# On the maximum shift of a host atom, defect formation energy and density of states near the Fermi level of point defects in crystals that contain antimony

The table below lists the maximum shift of a host atom, defect formation energy and density of states near the Fermi level of 11 point defects in crystals that contain antimony. All values were calculated with r2SCAN in VASP 6.6.1.

| crystal | crystal structure | defect | max. shift of a host atom (Å) | defect formation energy (eV) | DOS within 0.4 eV of the Fermi level (states/eV per atom) |
|---|---|---|---|---|---|
| Ru3Sb | Cu3Au type | Ru vacancy, cell of 31 atoms | 0.022 | 0.697 | 1.5 |
| Pt7Sb | Fm-3m | Pt vacancy (next to 12 Pt), cell of 31 atoms | 0.052 | 0.944 | 0.9 |
| MnPtSb | half-Heusler | Pt vacancy, cell of 23 atoms | 0.136 | 2.073 | 0.3 |
| PtSb2 | Pa-3 | Sb-on-Pt antisite, cell of 24 atoms | 0.181 | 1.595 | 0.2 |
| Zr2CuSb3 | P-4m2 | Zr vacancy, cell of 23 atoms | 0.253 | 3.181 | 0.5 |
| GaSb | I-4m2 | Sb-on-Ga antisite, cell of 32 atoms | 0.330 | 0.161 | 0.4 |
| Cu3SbS4 | I-42m | Cu-on-S antisite, cell of 32 atoms | 0.407 | 2.017 | 0.3 |
| Li3Sb | Cu3Au type | Li-on-Sb antisite, cell of 32 atoms | 0.482 | -1.753 | 0.2 |
| GeSb2Te4 | R-3m | Ge vacancy, cell of 27 atoms | 0.508 | 0.465 | 0.4 |
| Al4Bi2SbP | P3m1 | P vacancy, cell of 31 atoms | 0.966 | 3.500 | 0.1 |
| Ga2InBi2Sb | P3m1 | Bi vacancy (next to 3 Ga and 1 In), cell of 23 atoms | 0.979 | 2.376 | 0.2 |

On the whole, the crystals with the higher density of states near the Fermi level are those with the smaller maximum shift of a host atom. The tendency does not hold for the Ge vacancy in GeSb2Te4 and the Sb-on-Pt antisite in PtSb2. Although the density of states near the Fermi level is higher for the Ge vacancy in GeSb2Te4, at 0.4 states/eV per atom compared with 0.2 states/eV per atom, its maximum shift of a host atom of 0.508 Å is larger than the 0.181 Å of the Sb-on-Pt antisite in PtSb2. The defects are taken as neutral. Any atom added or removed is exchanged with its pure element.